**Table of electron affinity and band gap for films with (100) faces**

For 8 films with (100) faces we calculated the electron affinity and band gap with PBE, using Quantum ESPRESSO, and the results are collected in the following table.

| crystal | crystal structure | film | electron affinity (eV) | band gap (eV) |
|---|---|---|---|---|
| BaClF(100) | P4/nmm | 4.4 Å | 1.818 | 5.58 |
| ZrTiO4(100) | Pmn2_1 | 5.9 Å | 3.502 | 4.00 |
| ScGaO3(100) | Pnma | 10.8 Å | 3.735 | 2.59 |
| Cs2S3(100) | Cmc2_1 | 11.7 Å | 2.737 | 1.45 |
| CdPbTe2(100) | Pmn2_1 | 4.6 Å | 4.119 | 1.03 |
| AlIn4P5(100) | I-4 | 13.9 Å | 3.358 | 1.02 |
| B2Te5(100) | I4/m | 8.0 Å | 4.054 | 0.86 |
| GaIn2N3(100) | Cmc2_1 | 15.6 Å | 4.759 | 0.41 |

As a rule of thumb for this table, the electron affinity is smaller in crystals whose band gap is larger. ZrTiO4(100) and Cs2S3(100) go against this. Although ZrTiO4(100) has the larger band gap of the two, 4.00 eV against 1.45 eV, its electron affinity is larger, 3.502 eV against 2.737 eV. The largest electron affinity belongs to GaIn2N3(100) (4.759 eV). The smallest electron affinity belongs to BaClF(100) (1.818 eV).